## Films with (110) faces that contain gold: calculated surface energy, density of states near the Fermi level, mean nearest-neighbour distance and work function

For 14 films with (110) faces that contain gold, the surface energy, density of states near the Fermi level, mean nearest-neighbour distance and work function were calculated with PBEsol using the unnamed code, and the results are collected in the following table.

```
crystal         crystal structure    film  surface energy (J/m²)  DOS within 0.2 eV of the Fermi level (states/eV per atom)  mean nearest-neighbour distance (Å)  work function (eV)
V8Au(110)                  I4/mmm  18.8 Å                    3.3                                                       1.23                                2.525                 4.8
Al3Ni2Au3(110)               P4mm  11.5 Å                    1.1                                                       0.44                                2.537                 4.7
TiAu(110)                    Pmma   7.3 Å                    1.8                                                       1.08                                2.680                 4.1
Sc3AuRu2(110)              P4/mmm   9.2 Å                    1.9                                                       0.68                                2.686                 4.1
In2CuAu3(110)                P4mm   7.5 Å                    0.6                                                       0.40                                2.764                 4.6
Nb8Au(110)                 I4/mmm   6.8 Å                    2.8                                                       1.29                                2.773                 4.6
AgAu5(110)                   C2/m  10.9 Å                    1.3                                                       0.30                                2.784                 5.0
Ta8Au(110)                 I4/mmm   6.8 Å                    3.1                                                       1.20                                2.790                 4.8
AuPd(110)                  P4/mmm   6.0 Å                    1.7                                                       1.10                                2.790                 5.5
Nb2Au3(110)                I4/mmm   8.1 Å                    1.9                                                       0.89                                2.799                 4.6
Au(110)                       fcc   7.2 Å                    1.2                                                       0.32                                2.806                 5.0
Ag8Au(110)                 I4/mmm  12.2 Å                    1.2                                                       0.31                                2.845                 4.4
Hf2Au(110)                 I4/mmm   6.8 Å                    2.1                                                       1.50                                2.855                 3.9
NaAuPb(110)                  Fmmm   7.3 Å                    0.5                                                       0.42                                2.944                 3.4
```

On the whole, the density of states near the Fermi level follows the surface energy, with crystals of higher surface energy mostly showing a higher density of states near the Fermi level. Comparing AgAu5(110) with NaAuPb(110) shows a departure from the tendency: AgAu5(110) has the higher surface energy (1.3 J/m² versus 0.5 J/m²) but the lower density of states near the Fermi level (0.30 states/eV per atom versus 0.42 states/eV per atom). A further exception is found in Sc3AuRu2(110) and AuPd(110). With 1.9 J/m², Sc3AuRu2(110) has a higher surface energy than AuPd(110), which has 1.7 J/m², but the density of states near the Fermi level of Sc3AuRu2(110), 0.68 states/eV per atom, is lower than the 1.10 states/eV per atom of AuPd(110). The two ends of the range in density of states near the Fermi level are marked by Hf2Au(110), with 1.50 states/eV per atom, and by AgAu5(110), with 0.30 states/eV per atom.